Distance to the site's neighbours and maximum atomic spin moment for a set of point defects in crystals that contain aluminium

The table lists distance to the site's neighbours and maximum atomic spin moment for 7 point defects in crystals that contain aluminium. All values were calculated with PBE in Quantum ESPRESSO.

```json
[
  {"crystal": "AlCl3", "crystal structure": "–", "defect": "12.5% Ge, sheet", "mean distance to neighbours (Å)": 2.489, "max. spin moment of an atom (μB)": 0.24},
  {"crystal": "AlP", "crystal structure": "I-4m2", "defect": "6.25% Pb, −0.8% biaxial strain in the (001) plane", "mean distance to neighbours (Å)": 2.682, "max. spin moment of an atom (μB)": 0.09},
  {"crystal": "AlRh", "crystal structure": "CsCl type", "defect": "25% Mo", "mean distance to neighbours (Å)": 2.642, "max. spin moment of an atom (μB)": 1.01},
  {"crystal": "Al2CoRu", "crystal structure": "Heusler", "defect": "Mn-doped, cell of 32 atoms", "mean distance to neighbours (Å)": 2.590, "max. spin moment of an atom (μB)": 2.74},
  {"crystal": "ScAlN2", "crystal structure": "Cm", "defect": "16.7% Sr", "mean distance to neighbours (Å)": 2.424, "max. spin moment of an atom (μB)": 0.31},
  {"crystal": "AlInO3", "crystal structure": "R32", "defect": "12.5% Cd", "mean distance to neighbours (Å)": 2.271, "max. spin moment of an atom (μB)": 0.11},
  {"crystal": "LiAlO2", "crystal structure": "P4_12_12", "defect": "12.5% N", "mean distance to neighbours (Å)": 1.993, "max. spin moment of an atom (μB)": 0.56}
]
```

At 2.682 Å, the distance to the site's neighbours of AlP with 6.25% Pb is the largest in the table. The smallest is that of LiAlO2 with 12.5% N, at 1.993 Å. The maximum atomic spin moment and the distance to the site's neighbours vary independently of each other in this set, as far as can be seen.